# Computed gap between filled and empty levels and distance to the site's neighbours for point defects in crystals that contain tantalum

All values of gap between filled and empty levels and distance to the site's neighbours in the table refer to 19 point defects in crystals that contain tantalum and were computed with the unnamed code at the r2SCAN level.

| crystal | crystal structure | defect | gap between filled and empty levels (eV) | mean distance to neighbours (Å) |
|---|---|---|---|---|
| Sr2TaAlO6 | Fm-3m | Se-doped, cell of 40 atoms | 3.632 | 2.391 |
| Na2TaNbO6 | R3 | N-doped, cell of 30 atoms | 0.356 | 2.041 |
| TaNO | P2_1/c | As-doped, cell of 48 atoms | 1.374 | 2.429 |
| YScTa2O8 | P2 | 12.5% F | 0.366 | 2.232 |
| TaNbV2O10 | Pm | 10% N | 0.000 | 1.690 |
| Ta3S5 | P1 | 5% Cl | 0.000 | 2.543 |
| Ta2VO6 | P4_2/mnm | F-doped, cell of 36 atoms | 0.280 | 2.194 |
| Ta2O5 | C2/c | Na-doped, cell of 28 atoms | 0.891 | 2.247 |
| LiTaO3 | R3c | Cu-doped, cell of 70 atoms | 1.882 | 2.396 |
| YTaO4 | C2/c | Zr-doped, cell of 24 atoms | 0.075 | 2.247 |
| MgTaNbO6 | P-42_1m | Zr-doped, cell of 36 atoms | 0.000 | 2.084 |
| Ta3VO10 | Amm2 | Hf-doped, cell of 42 atoms | 0.535 | 2.010 |
| Lu2TaNbO8 | P2 | Br-doped, cell of 24 atoms | 0.768 | 2.566 |
| Ba3SrTa2O9 | P6_3/m | Se-doped, cell of 30 atoms | 2.645 | 2.804 |
| TaCu3Te4 | P-43m | P-doped, cell of 32 atoms | 0.000 | 2.318 |
| KLiTaNbO6 | R3 | Sr-doped, cell of 40 atoms | 0.000 | 2.758 |
| Ba5Ta4O15 | P-3m1 | Y-doped, cell of 24 atoms | 0.000 | 2.773 |
| LuYTa2O8 | C2 | 12.5% N | 1.123 | 2.004 |
| TaNbO5 | Immm | W-doped, cell of 28 atoms | 0.000 | 1.895 |

Comparing the gap between filled and empty levels with the distance to the site's neighbours, we find no clear trend in this table.